For 9 crystals that contain platinum, the maximum atomic spin moments listed here come from calculations with PW91, carried out in SIESTA. All values refer to crystal structures that were relaxed beforehand with PBE. One column stands apart: the mean atomic mass is read off the formula, not obtained from the calculations.

```
crystal            max. spin moment of an atom (μB)  mean atomic mass (u)
FeNiPt2 (P4/mmm)                                3.2                126.17
FeCuPt2 (P4/mmm)                                3.3                127.39
Ni2Pd2Pt3 (R3m)                                 0.9                130.78
Fe6Co4NiPt (C2/m)                               2.9                 68.71
Fe2Ni9Pt (P-3m1)                                2.9                 69.58
MnFePt2 (Pmmm)                                  3.9                125.24
Fe3Co2Pt (Cmmm)                                 2.9                 80.08
Fe2NiCuPt4 (Pmma)                               3.3                126.78
FePt (P4/mmm)                                   3.0                125.46
```

The maximum atomic spin moment spans a range from 0.9 μB for Ni2Pd2Pt3 up to 3.9 μB for MnFePt2. The mean atomic mass and the maximum atomic spin moment show no clear connection in this table.